## A table of crystals of space group Cm: minimum direct gaps

Using RPBE in Quantum ESPRESSO 7.5, we calculated the minimum direct gaps of 13 crystals of space group Cm, and the results are collected in the table below. Each structure had first been relaxed with PBE, a separate method from that used for the calculations themselves. The figure for mean atomic mass is no product of the calculations: the formula fixes it.

```json
[
  {"crystal": "Lu4Te3O3", "mean atomic mass (u)": 113.1, "minimum direct gap (eV)": 1.072},
  {"crystal": "La2LuScO6", "mean atomic mass (u)": 59.4, "minimum direct gap (eV)": 3.500},
  {"crystal": "ZnCd2Te3", "mean atomic mass (u)": 112.2, "minimum direct gap (eV)": 0.735},
  {"crystal": "La2LuAlO6", "mean atomic mass (u)": 57.6, "minimum direct gap (eV)": 3.564},
  {"crystal": "HfTi3O8", "mean atomic mass (u)": 37.5, "minimum direct gap (eV)": 2.636},
  {"crystal": "Lu4S3O3", "mean atomic mass (u)": 84.4, "minimum direct gap (eV)": 2.118},
  {"crystal": "ZrHfGe2O8", "mean atomic mass (u)": 45.2, "minimum direct gap (eV)": 3.252},
  {"crystal": "Tl6SbAsO6", "mean atomic mass (u)": 108.5, "minimum direct gap (eV)": 1.398},
  {"crystal": "La2LuYO6", "mean atomic mass (u)": 63.8, "minimum direct gap (eV)": 4.231},
  {"crystal": "ScAlGa2O6", "mean atomic mass (u)": 30.7, "minimum direct gap (eV)": 3.285},
  {"crystal": "AlGa2InO6", "mean atomic mass (u)": 37.7, "minimum direct gap (eV)": 2.278},
  {"crystal": "AlGaIn2O6", "mean atomic mass (u)": 42.2, "minimum direct gap (eV)": 1.532},
  {"crystal": "Al4B3P7", "mean atomic mass (u)": 25.5, "minimum direct gap (eV)": 0.979}
]
```

Of all the crystals here, La2LuYO6 has the largest minimum direct gap, at 4.231 eV, and ZnCd2Te3 the smallest minimum direct gap, at 0.735 eV. There is no obvious pattern linking the mean atomic mass to the minimum direct gap in this set. Averaged over the 3 crystals that contain lanthanum, the minimum direct gap is 3.765 eV. For the others, it is 1.929 eV.